Results for crystals of space group Cmc2_1 that contain oxygen: formation energy, mean nearest-neighbour distance and band gap

Calculated values of formation energy, mean nearest-neighbour distance and band gap for 7 crystals of space group Cmc2_1 that contain oxygen are given below. All runs used AM05 in SIESTA.

\begin{tabular}{lrrr}
\hline
crystal & formation energy (eV/atom) & mean nearest-neighbour distance (Å) & band gap (eV) \\
\hline
Na2NiO2 & -1.1868 & 2.058 & 0.605 \\
MgHg2O3 & -1.2443 & 2.054 & 0.000 \\
MgZn2O3 & -1.9380 & 1.974 & 1.742 \\
Na2GeO3 & -1.7573 & 1.952 & 2.965 \\
MgTi2O5 & -3.1230 & 1.918 & 2.811 \\
Na2SiO3 & -2.3451 & 1.860 & 3.999 \\
Ti2N2O & -1.9824 & 1.845 & 2.106 \\
\hline
\end{tabular}

At the top of the range for mean nearest-neighbour distance stood Na2NiO2 with 2.058 Å, and at the bottom stood Ti2N2O with 1.845 Å. A larger mean nearest-neighbour distance tended to go with a higher formation energy in this table. Against this tendency, the formation energy of MgTi2O5 (-3.1230 eV/atom) was lower than that of Ti2N2O (-1.9824 eV/atom), even though MgTi2O5 had the larger mean nearest-neighbour distance (1.918 Å against 1.845 Å).